The table lists Young's modulus, Poisson's ratio, elastic constant C44 and density for 14 crystals that contain tin, all calculated with LDA in VASP 6.6.1.

```
crystal,structure,Young's modulus (GPa),Poisson's ratio,C44 (GPa),density (g/cm³)
AgSn2,fluorite,13,0.47,1.03,7.92
SnSeS,P3m1,55,0.26,11.37,5.49
GeSn,wurtzite,84,0.25,27.26,5.73
SiSn,P-6m2,91,0.26,27.90,4.58
ZnCdSn2O6,R3,136,0.36,32.11,7.17
RhSn2,fluorite,98,0.37,33.43,9.14
Ag3Sn,Cu3Au type,79,0.39,35.59,10.45
Li2AgSn,Heusler,60,0.32,51.66,6.37
Sn2SeS,R-3m,88,0.27,55.96,5.93
Hf2AgIrSn2,R3m,165,0.31,56.60,11.93
MgZnSn2O6,R3,184,0.32,56.62,6.35
ZrSnO3,cubic perovskite,209,0.31,57.20,6.20
SnO2,rutile,240,0.31,93.75,6.99
SrTi2SnO6,Fm-3m,281,0.27,104.98,5.72
```

On the whole, a higher Young's modulus went with a higher elastic constant C44 in this table. The comparison of SiSn with Li2AgSn ran the other way. With 91 GPa against 60 GPa, SiSn had the higher Young's modulus, yet its elastic constant C44 of 27.90 GPa was lower than the 51.66 GPa of Li2AgSn. ZnCdSn2O6 and Sn2SeS were a further exception: ZnCdSn2O6 had the higher Young's modulus (136 GPa against 88 GPa), yet its elastic constant C44 was lower than that of Sn2SeS (32.11 GPa against 55.96 GPa). In elastic constant C44, the table spanned 1.03 GPa (AgSn2) to 104.98 GPa (SrTi2SnO6).